# Calculated band gap, electronic permittivity and birefringence of crystals that contain aluminium

I calculated the band gap, electronic permittivity and birefringence of 9 crystals that contain aluminium with PBE+D3(BJ), using Quantum ESPRESSO 7.5, and collect the results in the table below. All calculations start from structures that I relaxed previously with PBE. The mean atomic mass is given for reference and comes from the chemical formula, not from any calculation.

```
crystal,band gap (eV),electronic relative permittivity,"birefringence, extraordinary less ordinary index",mean atomic mass (u)
AlAs (zinc blende),1.51,9.470,0.0000,51.0
AlP (zinc blende),1.62,8.114,0.0000,29.0
K2NaAlF6 (Fm-3m),6.89,1.967,0.0000,24.2
AlN (NiAs type),4.76,5.253,0.0413,20.5
AlN (zinc blende),3.31,4.582,0.0000,20.5
AlN (P6_3/mmc),3.28,4.615,0.1085,20.5
AlN (wurtzite),4.07,4.505,0.0516,20.5
NaAlO2 (R-3m),4.75,2.991,-0.0625,20.5
LiAlO2 (R-3m),6.18,3.103,-0.0571,16.5
```

I find the highest electronic permittivity for AlAs (9.470) and the lowest electronic permittivity for K2NaAlF6 (1.967). As a rule, though not without exception, a crystal with a higher electronic permittivity has a smaller band gap here.

The trend breaks down for AlN (NiAs type) relative to AlN (zinc blende). Its electronic permittivity is higher, at 5.253 against 4.582, but its band gap is larger, at 4.76 eV against 3.31 eV. The electronic permittivity increases steadily along the series AlN (zinc blende) 4.582, AlP 8.114, AlAs 9.470, in which a single element moves down its group.